**Crystals of space group R-3m compared by minimum optical phonon frequency, Fermi velocity and mean nearest-neighbour distance**

This table holds minimum optical phonon frequency, Fermi velocity and mean nearest-neighbour distance for 9 crystals of space group R-3m. The values come from r2SCAN calculations run in VASP. The mean atomic mass needs no calculation, since the formula already fixes it.

```
crystal,mean atomic mass (u),min. optical phonon at Γ (cm⁻¹),mean Fermi velocity (×10⁵ m/s),mean nearest-neighbour distance (Å)
MgPdO2,40.68,-190.7,1.57,2.1360
ScInTe2,103.74,48.4,2.43,3.0615
Pd,106.42,57.7,2.31,2.7573
MgZr,57.76,111.7,4.47,3.0682
MgHf,101.40,112.4,3.97,3.0536
MgTi,36.09,126.2,2.73,2.9163
MgSn,71.51,135.6,13.70,3.0140
ZrTaC2,74.05,142.1,7.68,2.2692
NiPdO2,49.28,147.6,3.12,1.9428
```

No crystal here exceeds the Fermi velocity of MgSn, which is 13.70 ×10⁵ m/s, and none falls below that of MgPdO2, which is 1.57 ×10⁵ m/s. In most pairs, the crystal with the higher Fermi velocity also has the higher minimum optical phonon frequency.

Compare MgZr with MgTi. With 4.47 ×10⁵ m/s, MgZr has a higher Fermi velocity than MgTi (2.73 ×10⁵ m/s), and still its minimum optical phonon frequency of 111.7 cm⁻¹ is lower than that of MgTi, which is 126.2 cm⁻¹. A mean Fermi velocity of 2.33 ×10⁵ m/s holds for the 3 crystals that contain palladium, compared with 5.83 ×10⁵ m/s for the others.

One point on the frequencies listed: a negative number marks an imaginary frequency, and that means the crystal is not stable in the structure shown.